### Computed band gap and surface energy of selected films with (11-20) faces

The table below lists the band gap and surface energy of 12 films with (11-20) faces, all calculated with PBEsol in VASP 6.6.1.

```
crystal,crystal structure,film,band gap (eV),surface energy (J/m²)
Cs2GeCS(11-20),P-6m2,3.6 Å,0.00,0.1
Ti2Sn(11-20),P6_3/mmc,4.7 Å,0.00,1.5
MoP(11-20),P6_3/mmc,6.4 Å,0.00,2.4
VC(11-20),WC type,5.6 Å,0.00,2.8
InAg(11-20),P3m1,9.4 Å,0.00,0.5
GaInTe2(11-20),R-3m,8.4 Å,0.00,0.3
NiAg(11-20),WC type,5.4 Å,0.00,1.4
Si9C(11-20),R3m,3.7 Å,0.63,0.9
InAlN2(11-20),R3m,6.6 Å,1.02,1.6
MgZnCd2S4(11-20),P3m1,10.0 Å,2.08,0.4
Zn3SeS2(11-20),R3m,7.7 Å,2.42,0.4
CaLiAlF6(11-20),P312,7.5 Å,6.26,0.7
```

Knowing the surface energy of a crystal in this table does not say much about its band gap. For the 3 crystals that contain sulfur, the average surface energy comes to 0.3 J/m², against 1.3 J/m² for the remaining crystals.